### Maximum atomic spin moment, density of states near the Fermi level and surface energy for a set of films with (110) faces

The table below lists the maximum atomic spin moment, density of states near the Fermi level and surface energy of 13 films with (110) faces. All values were calculated with PBEsol in GPAW 26.7.0.

\begin{tabular}{lrrrrr}
\hline
crystal & crystal structure & film & max. spin moment of an atom (μB) & DOS within 0.2 eV of the Fermi level (states/eV per atom) & surface energy (J/m²) \\
\hline
TaMn2Al(110) & Heusler & 8.4 Å & 2.25 & 0.93 & 2.73 \\
Mn3Ge(110) & Fm-3m & 8.0 Å & 2.09 & 1.05 & 2.64 \\
MnNi2Sb(110) & Heusler & 4.2 Å & 3.68 & 0.75 & 1.24 \\
FeW3(110) & Fm-3m & 8.7 Å & 1.97 & 1.03 & 3.25 \\
MgFeCuMo(110) & P4mm & 3.7 Å & 2.55 & 0.66 & 1.62 \\
MnNi2Sn(110) & Heusler & 8.4 Å & 3.68 & 0.63 & 1.50 \\
MnAlCdCu(110) & P4mm & 8.0 Å & 3.17 & 0.56 & 1.49 \\
Fe3Pd(110) & Fm-3m & 8.3 Å & 2.90 & 0.96 & 2.16 \\
Fe2CoRh(110) & P4/mmm & 6.1 Å & 2.99 & 0.74 & 2.41 \\
Fe2CoNi(110) & P4/mmm & 6.1 Å & 2.86 & 0.93 & 2.31 \\
ZrGaCo2(110) & Heusler & 6.3 Å & 0.00 & 0.70 & 2.00 \\
FeNi2(110) & Pmmm & 8.1 Å & 2.80 & 1.02 & 2.36 \\
Fe2NiRu(110) & P4/mmm & 6.3 Å & 2.60 & 1.55 & 2.47 \\
\hline
\end{tabular}

The surface energy and the density of states near the Fermi level tend to increase together. The tendency does not hold for MgFeCuMo(110) and MnNi2Sb(110): MgFeCuMo(110) has the higher surface energy, 1.62 J/m² against 1.24 J/m², but a lower density of states near the Fermi level, 0.66 states/eV per atom against 0.75 states/eV per atom.